## Point defects in crystals that contain bismuth: maximum shift of a host atom, outward shift of the neighbours and defect formation energy

This table holds calculated maximum shift of a host atom, outward shift of the neighbours and defect formation energy for 8 point defects in crystals that contain bismuth. The method is MACE-MPA-0+D3(BJ), the program MACE.

```
crystal,crystal structure,defect,max. shift of a host atom (Å),mean outward shift of neighbours (Å),defect formation energy (eV)
BiTe,P-3m1,"Te-on-Bi antisite (site 3 of 3), cell of 36 atoms",0.057,0.05,0.14
BiSbTe3,–,"Bi-on-Te antisite (next to 1 Bi and 2 Sb), sheet, cell of 20 atoms",0.097,-0.03,0.59
Bi4Te3S3,C2/m,"Bi vacancy (site 1 of 2), cell of 29 atoms",0.201,0.02,1.97
ZrCoBi,half-Heusler,"Zr-on-Co antisite, cell of 24 atoms",0.220,0.16,5.77
Bi4Se3,R-3m,"Se-on-Bi antisite (next to 6 Se), cell of 28 atoms",0.290,0.06,0.75
BiI,C2/m,"I vacancy (site 1 of 2), cell of 23 atoms",0.511,-0.45,1.02
BiCl,C2/m,"Bi vacancy (5-fold site), cell of 23 atoms",0.699,0.02,-0.86
Bi4Te3Se3,Pm,"Bi vacancy (site 3 of 8), cell of 39 atoms",1.151,0.07,2.20
```

The defect formation energy does not follow the maximum shift of a host atom in any clear way here. Of all entries, the Bi vacancy in Bi4Te3Se3 has the largest maximum shift of a host atom (1.151 Å) and the Te-on-Bi antisite in BiTe the smallest (0.057 Å). Each defect is neutral, and its energy counts atoms as exchanged with the pure elements.